### Comparison of films with (001) faces by electron affinity and minimum direct gap

Calculated values of electron affinity and minimum direct gap for 11 films with (001) faces are collected in the table. All calculations used revPBE and were run in GPAW. The calculations rest on structures relaxed earlier with PBE.

```
crystal	crystal structure	film	electron affinity (eV)	minimum direct gap (eV)
GeSnO4(001)	P2_1/c	10.3 Å	5.901	0.98
GeO2(001)	P4_12_12	9.1 Å	5.467	2.25
SnSe2(001)	Fd-3m	11.1 Å	5.261	0.32
CoSbS(001)	P2_13	8.8 Å	4.264	0.31
SrMgS2(001)	–	12 Å, Mg at the surface	4.028	2.01
HfTiO4(001)	P2/c	7.7 Å	3.724	2.20
SrPbS2(001)	–	12 Å, Pb at the surface	3.101	1.48
MgSiO3(001)	C2/c	9.9 Å	2.998	3.12
SrS(001)	–	12 Å, Sr at the surface	1.774	2.69
BaSrS2(001)	–	12 Å, Ba at the surface	1.375	2.29
BaF2(001)	Pnma	16.0 Å	0.925	5.73
```

The electron affinity broadly decreases as the minimum direct gap increases across the table. GeO2(001) is an exception: its minimum direct gap is larger than that of SrPbS2(001) (2.25 eV against 1.48 eV), yet its electron affinity is larger (5.467 eV against 3.101 eV).

A further exception is GeSnO4(001), which has a larger minimum direct gap than CoSbS(001) (0.98 eV against 0.31 eV) but a larger electron affinity (5.901 eV against 4.264 eV). No crystal in the table exceeds BaF2(001) in minimum direct gap, at 5.73 eV, and none falls below CoSbS(001), at 0.31 eV.